Crystals that contain manganese: formation energy, density and mean nearest-neighbour distance

The following table gives calculated values of formation energy, density and mean nearest-neighbour distance for 16 crystals that contain manganese. All values were obtained with PBEsol in VASP.

```
crystal        structure  formation energy (eV/atom)  density (g/cm³)  mean nearest-neighbour distance (Å)
Sr2MnO4           I4/mmm                       -2.57             5.56                               2.0696
Ta2Mn2O7           Fd-3m                       -2.25             7.26                               2.0285
NbMn2FeO6             R3                       -1.83             5.69                               1.9710
Ti4V4Mn4Fe3Co       I4mm                       -0.35             7.33                               2.4681
Mn3ZnN             Pm-3m                       -0.31             7.78                               2.0222
MnAg2SnS4          I-42m                       -0.31             4.77                               2.4087
Mn2Al2SiGe        P4/nmm                       -0.30             5.22                               2.4647
V2MnFe            P4/mmm                       -0.25             7.76                               2.4509
Mn5Pt2Re            Amm2                       -0.21            14.63                               2.4292
Mn3Se2              P4mm                       -0.15             7.11                               2.3989
Mn6ZnAgCN         P4/mmm                       -0.09             7.95                               2.0486
MnFe4Ni8PdPt2       Fmm2                       -0.07            11.01                               2.4873
MnCoNi2             Pmm2                       -0.02             9.09                               2.4483
MnFeNi2             Pmm2                        0.00             8.91                               2.4279
Mn2Cr               Fmmm                        0.05             8.37                               2.3968
MnCo2               Fmmm                        0.15             8.94                               2.3990
```

Within this set, the highest formation energy belongs to MnCo2 (0.15 eV/atom), while the lowest formation energy is found for Sr2MnO4 (-2.57 eV/atom). In general, the formation energy increases with the density, although the correspondence is not strict. Mn5Pt2Re departs from this trend. Its density is higher than that of Mn2Cr (14.63 g/cm³ against 8.37 g/cm³), yet its formation energy is lower (-0.21 eV/atom against 0.05 eV/atom). Although the density of Ta2Mn2O7 (7.26 g/cm³) is close to that of Ti4V4Mn4Fe3Co (7.33 g/cm³), their formation energy differs markedly: -2.25 eV/atom against -0.35 eV/atom.